Listed below are 11 crystals of space group I4mm that contain oxygen. For each, the minimum optical phonon frequency and static permittivity were calculated with PBEsol, using VASP 6.6.1.

```json
[
  {"crystal": "KNa2AuO2", "min. optical phonon at Γ (cm⁻¹)": 96, "static relative permittivity": 8},
  {"crystal": "KNa2AgO2", "min. optical phonon at Γ (cm⁻¹)": 84, "static relative permittivity": 9},
  {"crystal": "KNa2CuO2", "min. optical phonon at Γ (cm⁻¹)": 93, "static relative permittivity": 9},
  {"crystal": "BaPb3O4", "min. optical phonon at Γ (cm⁻¹)": 58, "static relative permittivity": 18},
  {"crystal": "SrLaAlO4", "min. optical phonon at Γ (cm⁻¹)": 120, "static relative permittivity": 21},
  {"crystal": "KNa2LiO2", "min. optical phonon at Γ (cm⁻¹)": 53, "static relative permittivity": 21},
  {"crystal": "CaLaAlO4", "min. optical phonon at Γ (cm⁻¹)": 134, "static relative permittivity": 23},
  {"crystal": "BaLaAlO4", "min. optical phonon at Γ (cm⁻¹)": 103, "static relative permittivity": 27},
  {"crystal": "SrLaGaO4", "min. optical phonon at Γ (cm⁻¹)": 91, "static relative permittivity": 32},
  {"crystal": "LaAlPbO4", "min. optical phonon at Γ (cm⁻¹)": 62, "static relative permittivity": 48},
  {"crystal": "BaSrTiO4", "min. optical phonon at Γ (cm⁻¹)": 73, "static relative permittivity": 169}
]
```

These data show no clear dependence of the minimum optical phonon frequency on the static permittivity. Split the table by whether the crystals contain aluminium. The 4 that do have a mean minimum optical phonon frequency of 105 cm⁻¹. The others average 78 cm⁻¹.